Here are the density and formation energy I calculated for 18 crystals that contain antimony, using SevenNet-0+D3(BJ) as implemented in SevenNet 0.13.0. The mean atomic mass follows from the formula of each crystal and is not one of the calculated results.

| crystal | structure | density (g/cm³) | formation energy (eV/atom) | mean atomic mass (u) |
|---|---|---|---|---|
| TaIn2SbO8 | Cm | 7.021 | -1.89 | 55.0 |
| Li6LaYSb4 | P2/m | 4.955 | -0.90 | 63.0 |
| SbBr3 | C2/m | 4.521 | -0.87 | 90.4 |
| KNa4AgSb2 | R-3m | 3.644 | -0.40 | 60.3 |
| Bi3SbSe6 | R3m | 7.299 | -0.39 | 122.3 |
| Sb8Se3S9 | Pm | 5.261 | -0.37 | 75.0 |
| KNa4CuSb2 | R-3m | 3.462 | -0.36 | 54.8 |
| Bi2Sb2Te3S3 | R3m | 6.678 | -0.32 | 114.0 |
| GaSbTeSe2 | R3m | 6.215 | -0.31 | 95.4 |
| Bi5SbTe5Se4 | P3m1 | 7.614 | -0.30 | 141.4 |
| BiSbTeSe2 | R-3m | 7.069 | -0.29 | 123.3 |
| Sb2Se3 | Pnnm | 6.182 | -0.29 | 96.1 |
| Sb2Se3 | C2/m | 6.222 | -0.28 | 96.1 |
| Sb4Te2Se3S | Cm | 6.040 | -0.26 | 101.1 |
| BiSbTe2Se | P2_1/m | 7.153 | -0.25 | 133.0 |
| Bi4Sb2Te5Se | P3m1 | 7.702 | -0.22 | 149.7 |
| Sb4Te3Se3 | Pm | 6.395 | -0.21 | 110.7 |
| Al4BiSb3 | P-4m2 | 4.736 | -0.03 | 85.3 |

The highest density belongs to Bi4Sb2Te5Se and the lowest density belongs to KNa4CuSb2, with values of 7.702 g/cm³ and 3.462 g/cm³. The mean atomic mass follows the density fairly well, in the sense that crystals whose density is higher mostly have a higher mean atomic mass too. Not every pair fits, though. TaIn2SbO8 has a density of 7.021 g/cm³ and Sb4Te2Se3S one of 6.040 g/cm³, so TaIn2SbO8 is the one with the higher density, and still its mean atomic mass of 55.0 u is lower than the 101.1 u of Sb4Te2Se3S. Density is the mean atomic mass divided by the volume per atom, so the heavier atoms of Sb4Te2Se3S are outweighed by the room they take up, 27.80 Å³ per atom against 13.01 Å³ for TaIn2SbO8. That is why Sb4Te2Se3S ends up the less dense of the two. The 11 crystals that contain selenium have a mean density of 6.650 g/cm³, while the others average 5.002 g/cm³. A similar density does not guarantee a similar mean atomic mass: TaIn2SbO8 and BiSbTeSe2 have densities of 7.021 g/cm³ and 7.069 g/cm³ but mean atomic masses of 55.0 u and 123.3 u.